Below you will find 7 crystals of space group Cm with their volume per atom, maximum zone-centre phonon frequency without LO shift and density, all of them computed with PBEsol in VASP.

```
crystal,volume per atom (Å³),"max. phonon at Γ, no LO shift (cm⁻¹)",density (g/cm³)
Mg2SiSnO6,11.64,940,4.16
HfSiC2,12.96,852,7.38
Rb2IBrO6,17.77,783,4.43
B3SbAsP,14.16,763,5.08
Sc2AlInN4,10.86,645,5.50
CaMg2CdSe4,28.64,287,3.75
KAgCl2,31.81,216,2.84
```

HfSiC2 has the highest density in the table, 7.38 g/cm³, and KAgCl2 the lowest, 2.84 g/cm³. Looking down the columns, the crystals with the higher density usually have the smaller volume per atom. Compare B3SbAsP and Mg2SiSnO6: the density is higher for B3SbAsP (5.08 g/cm³, against 4.16 g/cm³), but the volume per atom is larger (14.16 Å³, against 11.64 Å³). It might seem that B3SbAsP, with the larger volume per atom, should be less dense than Mg2SiSnO6. It is denser, though, because its atoms are heavier on average, at 43 u compared with 29 u.